Maximum atomic spin moments of crystals that contain yttrium

Using WC in FLEUR MaX-R8.1, we obtained the maximum atomic spin moments of 15 crystals that contain yttrium. The table shows them. We used structures relaxed with PBEsol. Unlike the other columns, the mean atomic mass needs no calculation. The formula gives it.

| crystal | mean atomic mass (u) | max. spin moment of an atom (μB) |
|---|---|---|
| GdYPt2Pb2 (R3m) | 175.1 | 7.0 |
| YGaFe3Bi (P-6m2) | 89.2 | 1.9 |
| YCrGe3 (P6_3/mmc) | 71.8 | 1.4 |
| YFe5 (P6/mmm) | 61.4 | 2.0 |
| GdY2N3 (P-3m1) | 62.8 | 6.9 |
| GdY (WC type) | 123.1 | 7.2 |
| YNi5 (P6/mmm) | 63.7 | 0.3 |
| YIn2Ru3 (P6/mmm) | 103.6 | 0.6 |
| GdYPt2Bi2 (R3m) | 175.7 | 7.0 |
| Y2Mo2O7 (Fd-3m) | 43.8 | 1.3 |
| GdYSi4 (I-4m2) | 59.7 | 6.9 |
| LaYRu6Sn4 (P6/mmm) | 109.1 | 0.2 |
| YRu3Pb2 (P6/mmm) | 134.4 | 0.2 |
| YRu3Sn2 (P6/mmm) | 104.9 | 0.2 |
| YGaRu3Bi (P-6m2) | 111.8 | 0.0 |

The largest maximum atomic spin moment in the table belongs to GdY (7.2 μB). The smallest maximum atomic spin moment belongs to YGaRu3Bi (0.0 μB). The mean atomic mass does not follow the maximum atomic spin moment in any clear way here. With similar maximum atomic spin moments of 7.0 μB and 6.9 μB, GdYPt2Bi2 and GdYSi4 still differ in mean atomic mass, at 175.7 u and 59.7 u. For the 5 crystals that contain gadolinium, the maximum atomic spin moment averages 7.0 μB. The remaining crystals average 0.8 μB.